We calculated maximum zone-centre phonon frequency without LO shift, minimum optical phonon frequency and density for 10 crystals that contain palladium with PET-OMat-S, using UPET. The table gives the results.

```
crystal	structure	max. phonon at Γ, no LO shift (cm⁻¹)	min. optical phonon at Γ (cm⁻¹)	density (g/cm³)
Co2Pd	P-3m1	281.3	90	9.886
Pd3Ge2	P-6m2	266.4	-29	9.104
Mn3FeNiPd3	Imm2	238.2	106	8.797
Fe2PdPt	P3m1	245.3	-69	12.282
Ba2Pd4As3P	P4mm	269.0	39	7.098
Mg4Pd	Ccce	257.2	57	3.024
FePdB	Ima2	405.7	-189	8.995
ScPd5	F-43m	322.8	-46	9.538
CaPd2P2	I4/mmm	424.5	60	6.158
Ni3Pd	Cmmm	287.9	107	9.733
```

There is no evident relation between the maximum zone-centre phonon frequency without LO shift and the minimum optical phonon frequency among the crystals listed.

Negative frequencies in the table denote imaginary modes, so the structure is not stable in this form.